## Crystals of three elements: elastic constant C33 and Grüneisen parameter

The elastic constant C33 and Grüneisen parameter shown below were computed for 7 crystals of three elements using PET-OMAD-S in UPET.

```
crystal   structure  C33 (GPa)  Grüneisen parameter at 300 K
Al2CdS4         I-4      55.70                          0.58
SrAu2Si2     I4/mmm     156.48                          2.28
ZrCdO3          R-3     172.22                          1.37
YCo2B2       I4/mmm     197.99                          1.18
TaCu2Ir      P4/mmm     290.85                          4.00
Al2GaN3        P3m1     399.00                          0.78
HfSiO4     I4_1/amd     471.81                          0.67
```

For these crystals, the Grüneisen parameter and the elastic constant C33 appear to vary independently of one another. The elastic constant C33 ranges from 55.70 GPa for Al2CdS4 to 471.81 GPa for HfSiO4.